Here I collect 7 crystals that contain palladium together with their density and mean nearest-neighbour distance. All values come from my own SevenNet-l3i5 calculations in SevenNet.

```
crystal     structure  density (g/cm³)  mean nearest-neighbour distance (Å)
PdPt2        P6_3/mmc             17.3                                2.640
PdPtSiGe           Pm             10.4                                2.497
NiPd           P4/mmm             10.3                                2.645
CoPd             P3m1             10.2                                2.593
NiPdIr2Si4         Pm              9.7                                2.393
NiPdSi           P3m1              8.1                                2.369
Al6Ni5Pd         C2/m              6.2                                2.496
```

I find the largest mean nearest-neighbour distance for NiPd, at 2.645 Å, and the smallest for NiPdSi, at 2.369 Å. On the whole, crystals with a larger mean nearest-neighbour distance also have a higher density, though the rule is not strict. Not every pair fits. For NiPd and PdPt2 the mean nearest-neighbour distance is 2.645 Å and 2.640 Å, the density 10.3 g/cm³ and 17.3 g/cm³, so NiPd has the lower density in spite of its larger mean nearest-neighbour distance.